# Point defects in crystals that contain hydrogen: calculated change in volume per atom and maximum gap near the Fermi level

The change in volume per atom and maximum gap near the Fermi level of 13 point defects in crystals that contain hydrogen are listed below. They were computed with SIESTA, using PBE.

```
crystal    crystal structure                      defect  change in volume (%)  max. gap near the Fermi level (eV)
BaSrLi2H6             P4/mmm                     16.7% O                 1.022                                 2.1
CdHClO                P6_3mc   P-doped, cell of 32 atoms                 5.515                                 1.6
RbLi2H3                P-3m1                    12.5% Mg                -0.322                                 2.5
CsAlH4                  Pnma  Ge-doped, cell of 24 atoms                -1.123                                 2.8
RbNaH2                P4/mmm  Cs-doped, cell of 32 atoms                 2.171                                 1.9
InHF2                 P4/mmm  Ti-doped, cell of 32 atoms                 1.183                                 1.4
H4NF                  P6_3mc                     12.5% O                 0.790                                 6.0
RbNaH2O2                  Pm  Ag-doped, cell of 36 atoms                -6.292                                 2.4
NaHF2                   R-3m  Ca-doped, cell of 32 atoms                 5.168                                 6.4
LiH                rock salt  Pb-doped, cell of 54 atoms                 7.153                                 1.9
InHO2                 Pmn2_1   P-doped, cell of 32 atoms                 6.901                                 0.6
Li2PtH4               I4/mmm  Cu-doped, cell of 28 atoms                -3.122                                 1.0
NaAgH2O2            P2_12_12  Hg-doped, cell of 36 atoms                -1.724                                 0.2
```

For these crystals, the change in volume per atom and the maximum gap near the Fermi level appear unrelated. The change in volume per atom is largest for Pb-doped LiH, with 7.153 %. It is smallest for Ag-doped RbNaH2O2, with -6.292 %. The change in volume per atom averages -1.481 % over the 3 crystals that contain rubidium. Over the rest it averages 2.176 %.